Listed below are 16 crystals of space group Pm that contain arsenic together with their band gaps. These values were obtained from HSE06@PBE calculations in GPAW. All crystal structures had been relaxed with PBEsol before the present calculations were made. The values of mean atomic mass were taken from the formulas and are not outputs of the calculations.

```
crystal        band gap (eV)  mean atomic mass (u)
Mg4CdHgAs4             0.648                 70.99
Al4As3P                2.323                 45.46
Ag6AsPS8               1.676                 63.10
Ga5InAs3P3             1.630                 65.09
Al2GaAsN4              0.971                 31.83
Al2GaInSb2As2          0.720                 78.98
Al2GaIn3As4P2          1.154                 69.15
Al3GaAs3P              1.899                 50.80
Al6Sb5As               1.353                 70.47
Al2Ga3InAs4P2          1.695                 61.63
AlGa2InAs3P            1.492                 67.12
Al2GaIn5As8            0.854                 81.07
Al2GaInAs3P            1.819                 61.78
Al2Ga2AsP3             1.968                 45.16
AlGaSbAs               0.806                 73.35
YAlGa2As4              0.820                 69.38
```

The largest band gap in the table belongs to Al4As3P (2.323 eV). The smallest belongs to Mg4CdHgAs4 (0.648 eV). The data indicate that mean atomic mass and band gap tend to move in opposite directions. A higher mean atomic mass is mostly accompanied by a smaller band gap. The tendency is not followed by Ag6AsPS8 and Al2GaAsN4. Here Ag6AsPS8 has the higher mean atomic mass, 63.10 u compared with 31.83 u, while its band gap of 1.676 eV is larger than the value of 0.971 eV for Al2GaAsN4. For Mg4CdHgAs4 and Al6Sb5As, the mean atomic mass differs only slightly (70.99 u against 70.47 u), whereas the band gap differs markedly (0.648 eV against 1.353 eV). Separating the 9 crystals that contain phosphorus from the rest gives mean band gaps of 1.740 eV and 0.882 eV, respectively. Not every crystal considered here is necessarily one that can be made. Calculations of this kind do not decide that, and some of the crystals exist only on paper.